Calculated values of maximum shift of a host atom and gap between filled and empty levels across point defects in crystals that contain zinc

The data set covers 8 point defects in crystals that contain zinc. For each of them the maximum shift of a host atom and gap between filled and empty levels were calculated in the unnamed plane-wave code with r2SCAN, and the results are listed in the table.

| crystal | crystal structure | defect | max. shift of a host atom (Å) | gap between filled and empty levels (eV) |
|---|---|---|---|---|
| Zn2Hg3Te4Se | R3m | Zn vacancy (next to 4 Te), cell of 29 atoms | 0.29 | 0.00 |
| Zn3CdHg3Te7 | R3m | Hg vacancy (site 3 of 3), cell of 41 atoms | 0.33 | 0.00 |
| Zn2InCuSe4 | I-42m | Cu-on-Se antisite, cell of 32 atoms | 0.40 | 0.00 |
| SrZnSbF | P4/nmm | Zn-on-Sb antisite, cell of 32 atoms | 0.15 | 0.00 |
| HgZnTe2 | P6_3mc | Hg-on-Zn antisite, cell of 32 atoms | 0.17 | 0.33 |
| ZnCd4Te4Se | I-4m2 | Te-on-Cd antisite (next to 2 Se and 2 Te), cell of 30 atoms | 0.43 | 0.34 |
| ZnHg3Se2S2 | Pmm2 | Se vacancy, cell of 31 atoms | 0.83 | 0.90 |
| Mg2ZnCdO4 | Cm | Cd-on-Zn antisite (site 2 of 2), cell of 32 atoms | 0.10 | 1.92 |

There is no evident connection between the maximum shift of a host atom and the gap between filled and empty levels of the crystals listed here.